Ionisation energy, electron affinity and minimum direct gap for a set of films with (100) faces that contain arsenic

This entry records calculated ionisation energy, electron affinity and minimum direct gap for 9 films with (100) faces that contain arsenic. All values were obtained with LDA as implemented in SIESTA. Prior to these calculations, all structures had been relaxed using PBE.

```
crystal	crystal structure	film	ionisation energy (eV)	electron affinity (eV)	minimum direct gap (eV)
In5Sb2As3(100)	Imm2	6.8 Å	4.94	4.48	0.643
Al2GaAs3(100)	Imm2	6.1 Å	5.36	5.02	0.664
GaAlAs2(100)	P-4m2	6.1 Å	5.29	4.98	0.684
Al3Ga2Sb4As(100)	Imm2	4.3 Å	5.06	4.23	0.829
AlIn2SbAs2(100)	Imm2	8.7 Å	4.99	4.10	0.893
Al5AsP4(100)	I-4	17.6 Å	5.11	4.61	0.980
Al2Ga3Sb2As3(100)	I-4m2	4.2 Å	5.11	4.06	1.050
YZnAsO(100)	P4/nmm	4.0 Å	4.38	3.18	1.209
Al2Ga3As5(100)	Imm2	4.1 Å	5.50	3.73	1.765
```

A larger minimum direct gap generally goes together with a smaller electron affinity in this table. The tendency does not hold for GaAlAs2(100) and In5Sb2As3(100). Although the minimum direct gap of GaAlAs2(100) is larger (0.684 eV, compared with 0.643 eV), its electron affinity of 4.98 eV is larger than the 4.48 eV of In5Sb2As3(100). The largest minimum direct gap in the table belongs to Al2Ga3As5(100), at 1.765 eV. The smallest belongs to In5Sb2As3(100), at 0.643 eV.